Listed are 6 oxygen vacancies with their maximum shift of a host atom, outward shift of the neighbours, gap between filled and empty levels and defect formation energy, as calculated in CP2K 2026.2 with PBEsol.

```
crystal    crystal structure                                            defect  max. shift of a host atom (Å)  mean outward shift of neighbours (Å)  gap between filled and empty levels (eV)  defect formation energy (eV)
SrO                rock salt                       O vacancy, cell of 31 atoms                          0.066                                 0.066                                     0.273                          0.90
GeO2                    Pa-3                       O vacancy, cell of 23 atoms                          0.303                                -0.004                                     0.976                          3.97
PdN2O6                     –  O vacancy (site 1 of 3), sheet, cell of 35 atoms                          0.161                                 0.018                                     1.476                          0.85
InAgPt3O8                R3m         O vacancy (site 4 of 4), cell of 25 atoms                          0.733                                -0.188                                     0.397                          1.96
SiO2                  P3_221                       O vacancy, cell of 26 atoms                          0.409                                -0.285                                     5.895                          5.22
Si3GeO8                   P1         O vacancy (site 2 of 8), cell of 23 atoms                          0.462                                -0.188                                     3.958                          3.93
```

- On the whole, a larger outward shift of the neighbours went with a lower defect formation energy in this table.
- The O vacancy in GeO2 and the O vacancy in InAgPt3O8 did not fit the tendency. The O vacancy in GeO2 had the larger outward shift of the neighbours, -0.004 Å against -0.188 Å, and still the higher defect formation energy, 3.97 eV against 1.96 eV.
- Of the crystals listed, the O vacancy in SiO2 had the highest defect formation energy, 5.22 eV, and the O vacancy in PdN2O6 the lowest defect formation energy, 0.85 eV.

Defect energies are for neutral defects, with atoms taken from or given to the pure elements.